## Computed bulk modulus, mean nearest-neighbour distance, minimum optical phonon frequency and maximum zone-centre phonon frequency without LO shift for a set of crystals that contain germanium

The following table contains the calculated bulk modulus, mean nearest-neighbour distance, minimum optical phonon frequency and maximum zone-centre phonon frequency without LO shift for 10 crystals that contain germanium. All values were obtained with PBEsol in the unnamed code.

| crystal | bulk modulus (GPa) | mean nearest-neighbour distance (Å) | min. optical phonon at Γ (cm⁻¹) | max. phonon at Γ, no LO shift (cm⁻¹) |
|---|---|---|---|---|
| NaZnGe (P4/nmm) | 38 | 2.73 | 86.61 | 195.5 |
| Zn2Ge (antifluorite) | 72 | 2.57 | 127.90 | 167.4 |
| YCdGe (P6_3/mmc) | 76 | 2.81 | 33.49 | 210.0 |
| Zr6GeBi2 (P-62m) | 116 | 2.85 | 74.01 | 282.0 |
| ZrNiGe2 (P4/nmm) | 134 | 2.55 | 99.59 | 271.9 |
| AlCo2Ge2 (P-3m1) | 157 | 2.37 | 151.55 | 359.1 |
| W3Ge4 (I4/mmm) | 209 | 2.64 | 108.56 | 265.3 |
| VW3Si6Ge2 (C2/m) | 210 | 2.59 | 98.80 | 411.1 |
| Ru2SiGe (P2_1) | 212 | 2.41 | 135.67 | 426.0 |
| W2MoSi5Ge (Cm) | 221 | 2.59 | 154.87 | 427.2 |

Crystals with a larger mean nearest-neighbour distance generally had a lower minimum optical phonon frequency, although the trend was not strict. An exception was W2MoSi5Ge, whose mean nearest-neighbour distance of 2.59 Å exceeded the 2.55 Å of ZrNiGe2, while its minimum optical phonon frequency of 154.87 cm⁻¹ was higher than the 99.59 cm⁻¹ of ZrNiGe2. The 3 crystals that contain silicon had a mean minimum optical phonon frequency of 129.78 cm⁻¹, compared with 97.39 cm⁻¹ for the remainder.